## Computed mean nearest-neighbour distance and minimum direct gap, crystals that contain zinc

Calculated values of mean nearest-neighbour distance and minimum direct gap follow for 7 crystals that contain zinc. Method: r2SCAN. Program: VASP. The mean atomic mass comes from the formula, not from the calculations.

```
crystal              mean atomic mass (u)  mean nearest-neighbour distance (Å)  minimum direct gap (eV)
Ca2ZnCl2O2 (I4/mmm)                  35.5                               2.3275                     3.65
Zn2CdS3 (Cmc2_1)                     56.6                               2.3697                     2.28
ZnBeO2 (I-42d)                       26.6                               1.7391                     3.36
Zn3Te2Se (Imm2)                      88.4                               2.5232                     1.59
RbZn4As3 (P4/mmm)                    71.5                               2.6548                     0.30
Zn4Hg2Te4SeS (C2)                   107.0                               2.5615                     0.64
ZnF2 (rutile)                        34.5                               2.0184                     4.20
```

On the whole, the minimum direct gap is smaller where the mean nearest-neighbour distance is larger. One exception: Ca2ZnCl2O2 has a larger mean nearest-neighbour distance than ZnBeO2, 2.3275 Å against 1.7391 Å, but a larger minimum direct gap, 3.65 eV against 3.36 eV. The mean nearest-neighbour distance ranges from 1.7391 Å for ZnBeO2 to 2.6548 Å for RbZn4As3.